Calculated electron affinity, band gap and ionisation energy of films that contain arsenic

Each row of the table corresponds to one of 11 films that contain arsenic and gives its electron affinity, band gap and ionisation energy. The values were calculated with PW91 using SIESTA. The calculations start from crystal structures that had previously been relaxed with PBE.

| crystal | crystal structure | film | electron affinity (eV) | band gap (eV) | ionisation energy (eV) |
|---|---|---|---|---|---|
| AlGa2As3(010) | Imm2 | 6.1 Å | 4.780 | 0.4 | 5.17 |
| Al3GaInAs5(11-20) | R3m | 6.2 Å | 4.750 | 0.4 | 5.18 |
| Al3Ga2Sb3As2(010) | Cm | 6.4 Å | 4.641 | 0.2 | 4.88 |
| AlGaAsN(11-20) | P3m1 | 7.2 Å | 4.422 | 0.5 | 4.96 |
| InAs(110) | zinc blende | 15.3 Å | 4.333 | 0.5 | 4.79 |
| Al5Ga5In5Sb6As9(010) | – | 10 Å, Sb at the surface | 3.929 | 0.3 | 4.28 |
| TiTl2As2S6(10-10) | P-3 | 11.4 Å | 3.911 | 1.0 | 4.88 |
| Ga3AsP2(110) | – | 12 Å, As at the surface | 3.844 | 1.1 | 4.97 |
| AlInSbAs(11-20) | R3m | 8.7 Å | 3.835 | 1.0 | 4.81 |
| CaZn2As2(10-11) | P-3m1 | 12.9 Å | 3.735 | 0.9 | 4.67 |
| Hf3As2S3(10-10) | P-62m | 6.2 Å | 3.247 | 0.2 | 3.40 |

Among the crystals listed, the largest electron affinity belongs to AlGa2As3(010) (4.780 eV) and the smallest electron affinity to Hf3As2S3(10-10) (3.247 eV). The electron affinities and ionisation energies in the table broadly rise together, so that a crystal with a larger electron affinity usually also has a higher ionisation energy. An example that runs the other way is InAs(110), whose electron affinity of 4.333 eV is larger than the 3.844 eV of Ga3AsP2(110), while its ionisation energy, 4.79 eV, is lower than the 4.97 eV found for Ga3AsP2(110). Another case of this kind involves Al5Ga5In5Sb6As9(010) and AlInSbAs(11-20). With 3.929 eV, the electron affinity of Al5Ga5In5Sb6As9(010) is larger than the 3.835 eV found for AlInSbAs(11-20), and yet the ionisation energy of Al5Ga5In5Sb6As9(010) (4.28 eV) is lower than that of AlInSbAs(11-20) (4.81 eV). The 6 crystals that contain gallium have a mean electron affinity of 4.394 eV, compared with 3.812 eV for the rest.